### Crystals of space group Pn-3m, calculated band gap, elastic constant C12, mean nearest-neighbour distance and density

The band gap, elastic constant C12, mean nearest-neighbour distance and density below were calculated for 9 crystals of space group Pn-3m with r2SCAN, using VASP 6.6.1.

| crystal | band gap (eV) | C12 (GPa) | mean nearest-neighbour distance (Å) | density (g/cm³) |
|---|---|---|---|---|
| Ag2Se | 1.716 | 42.02 | 2.44 | 5.442 |
| Ag2S | 1.916 | 50.96 | 2.33 | 5.269 |
| Au2S | 2.436 | 77.66 | 2.28 | 9.633 |
| Cu2Se | 1.914 | 58.04 | 2.24 | 4.924 |
| In2O | 0.000 | 49.33 | 2.18 | 6.397 |
| Cu2S | 1.691 | 70.96 | 2.13 | 4.464 |
| Ag2O | 0.239 | 83.47 | 2.06 | 7.163 |
| Au2O | 0.249 | 111.85 | 2.05 | 12.846 |
| Cu2O | 0.770 | 121.24 | 1.84 | 6.160 |

Elastic constant C12 ranges from 42.02 GPa for Ag2Se to 121.24 GPa for Cu2O. As mean nearest-neighbour distance rises, elastic constant C12 mostly falls. Against this tendency, the mean nearest-neighbour distance of Au2S exceeds that of In2O (2.28 Å against 2.18 Å), while its elastic constant C12 is higher: 77.66 GPa against 49.33 GPa. The 4 crystals that contain oxygen have a mean elastic constant C12 of 91.47 GPa. The others average 59.93 GPa.